Calculated with RPBE in VASP, the band gaps of 13 crystals of space group C2 are summarized in the following table. Prior to these calculations, all structures were relaxed with PBEsol. Only the mean atomic mass is derived from the formula, not from the calculations.

```json
[
  {"crystal": "YScHf2O7", "mean atomic mass (u)": 54.8, "band gap (eV)": 4.840},
  {"crystal": "ScHf2AlO7", "mean atomic mass (u)": 49.2, "band gap (eV)": 4.171},
  {"crystal": "TiGe2O6", "mean atomic mass (u)": 32.1, "band gap (eV)": 4.146},
  {"crystal": "ZrSiO4", "mean atomic mass (u)": 30.6, "band gap (eV)": 4.051},
  {"crystal": "SnSiO4", "mean atomic mass (u)": 35.1, "band gap (eV)": 3.167},
  {"crystal": "SiSnSe4", "mean atomic mass (u)": 77.1, "band gap (eV)": 1.111},
  {"crystal": "Al3Ga2Sb5", "mean atomic mass (u)": 82.9, "band gap (eV)": 0.973},
  {"crystal": "Al2In2Se3S3", "mean atomic mass (u)": 61.7, "band gap (eV)": 0.905},
  {"crystal": "Ga3AuPt2", "mean atomic mass (u)": 132.7, "band gap (eV)": 0.000},
  {"crystal": "W2MoSiGe5", "mean atomic mass (u)": 95.0, "band gap (eV)": 0.000},
  {"crystal": "ZrRuSi2Ge2", "mean atomic mass (u)": 65.6, "band gap (eV)": 0.000},
  {"crystal": "GaAu", "mean atomic mass (u)": 133.3, "band gap (eV)": 0.000},
  {"crystal": "Ga3Au2Pt", "mean atomic mass (u)": 133.0, "band gap (eV)": 0.000}
]
```

Averaged over the 5 crystals that contain oxygen, the band gap is 4.075 eV. The remaining ones average 0.374 eV. With few exceptions, the band gap is smaller where the mean atomic mass is higher. One departure from this trend involves YScHf2O7 and ZrSiO4: although the mean atomic mass of YScHf2O7 is higher (54.8 u versus 30.6 u), its band gap, 4.840 eV, is larger than that of ZrSiO4, 4.051 eV. A further exception is SiSnSe4 compared with Al2In2Se3S3: its mean atomic mass is higher (77.1 u against 61.7 u), yet its band gap is larger (1.111 eV against 0.905 eV).